### Films with (010) faces that contain selenium compared by surface energy, density of states near the Fermi level and band gap

The table covers 8 films with (010) faces that contain selenium. Each row gives surface energy, density of states near the Fermi level and band gap as calculated with PBEsol, using VASP 6.6.1.

| crystal | crystal structure | film | surface energy (J/m²) | DOS within 0.2 eV of the Fermi level (states/eV per atom) | band gap (eV) |
|---|---|---|---|---|---|
| CuSe2(010) | Pnnm | 9.2 Å | 0.25 | 0.48 | 0.00 |
| ZrVSe4(010) | Pc | 12.6 Å | 0.95 | 0.42 | 0.00 |
| Pd7Se2(010) | P2_1/c | 8.0 Å | 1.21 | 0.68 | 0.00 |
| PdSe2(010) | Pa-3 | 9.4 Å | 0.35 | 0.41 | 0.00 |
| AuSe(010) | C2/m | 3.7 Å | 0.64 | 0.22 | 0.00 |
| Pt3Se4S2(010) | C2/m | 7.4 Å | 1.17 | 0.42 | 0.00 |
| Ta2SeC(010) | Imm2 | 8.1 Å | 2.31 | 0.56 | 0.00 |
| Ti9Se2(010) | Pbam | 15.3 Å | 1.57 | 1.29 | 0.00 |

On the whole, the density of states near the Fermi level rises with the surface energy: where the surface energy is higher, the density of states near the Fermi level tends to be higher too. AuSe(010) and CuSe2(010) go against this: AuSe(010) has the higher surface energy (0.64 J/m² against 0.25 J/m²), yet its density of states near the Fermi level is lower, 0.22 states/eV per atom against 0.48 states/eV per atom.